# Survey of formation energy, shear modulus and bulk modulus in crystals of space group P-1

Listed below are 12 crystals of space group P-1 with their formation energy, shear modulus and bulk modulus. All values were computed with PET-OMat-S using UPET 0.3.1.

| crystal | formation energy (eV/atom) | shear modulus (GPa) | bulk modulus (GPa) |
|---|---|---|---|
| Ca8SbAsP2I4 | -1.414 | 18 | 29.05 |
| ScAlBr4Cl2 | -1.593 | 21 | 24.07 |
| MnAs4 | -0.089 | 59 | 90.35 |
| CoCuAs4 | -0.050 | 38 | 90.03 |
| AgAuPt3 | 0.019 | 39 | 175.71 |
| ScAlBr2Cl4 | -1.749 | 22 | 24.50 |
| Pb10TeSeS8 | -0.528 | 25 | 47.48 |
| Na4Ag5P3 | -0.125 | 8 | 25.39 |
| Si4GeSn | 0.062 | 47 | 70.95 |
| Mo6PbSe4S4 | -0.617 | 27 | 51.82 |
| TaNbV2Se8 | -0.614 | 44 | 49.52 |
| Rb3AgAu2C6N6 | -0.164 | 3 | 10.41 |

- Where the formation energy is higher, the bulk modulus is mostly higher too.
- Compare Na4Ag5P3 and Mo6PbSe4S4. The formation energy is higher for Na4Ag5P3 (-0.125 eV/atom) than for Mo6PbSe4S4 (-0.617 eV/atom), while the bulk modulus is lower for Na4Ag5P3 (25.39 GPa) than for Mo6PbSe4S4 (51.82 GPa).
- The same holds for Rb3AgAu2C6N6 relative to Ca8SbAsP2I4. At -0.164 eV/atom, its formation energy is higher than the -1.414 eV/atom of Ca8SbAsP2I4, yet its bulk modulus, 10.41 GPa, is lower than the 29.05 GPa of Ca8SbAsP2I4.
- Dividing the table by whether the crystals contain silver gives 3 crystals with a mean formation energy of -0.090 eV/atom and a remainder with a mean of -0.732 eV/atom.